Calculations with PET-OMat-S in UPET 0.3.1 supply the density, Debye temperature and bulk modulus of the 14 crystals of space group P4/mmm shown below.

| crystal | density (g/cm³) | elastic Debye temperature (K) | bulk modulus (GPa) |
|---|---|---|---|
| K2LiFeH6 | 2.0 | 527.19 | 29.17 |
| CsSnBrCl2 | 3.6 | 157.86 | 20.61 |
| MgSnS2 | 3.9 | 343.37 | 63.21 |
| CoNi2RuSi8 | 5.1 | 432.91 | 158.72 |
| Sr2HfCrO6 | 6.4 | 534.26 | 157.26 |
| NbCoSi2 | 6.5 | 391.32 | 175.08 |
| ZrTi2NbN4 | 6.5 | 698.02 | 262.31 |
| BaZrGa2O6 | 6.6 | 535.63 | 164.64 |
| FeCu | 8.4 | 397.67 | 149.64 |
| FeCo2Pd | 9.4 | 411.15 | 169.34 |
| Mn5Co4Pt | 9.5 | 421.67 | 197.78 |
| Nb5WMo4 | 10.1 | 308.26 | 214.55 |
| Ga2RhRu | 10.3 | 395.38 | 189.32 |
| Fe3Ni2Pt | 10.9 | 416.10 | 171.92 |

At the upper end of the range in density stands Fe3Ni2Pt, with 10.9 g/cm³. At the lower end stands K2LiFeH6, with 2.0 g/cm³. In general, a higher bulk modulus is accompanied by a higher density, though the relation is not strict.

An exception is found in ZrTi2NbN4 and Fe3Ni2Pt. The bulk modulus of ZrTi2NbN4 is higher (262.31 GPa against 171.92 GPa), but its density, at 6.5 g/cm³, is lower than that of Fe3Ni2Pt, at 10.9 g/cm³. NbCoSi2 and FeCu also run counter to the general trend: with 175.08 GPa against 149.64 GPa, NbCoSi2 has the higher bulk modulus, while its density (6.5 g/cm³) is lower than that of FeCu (8.4 g/cm³).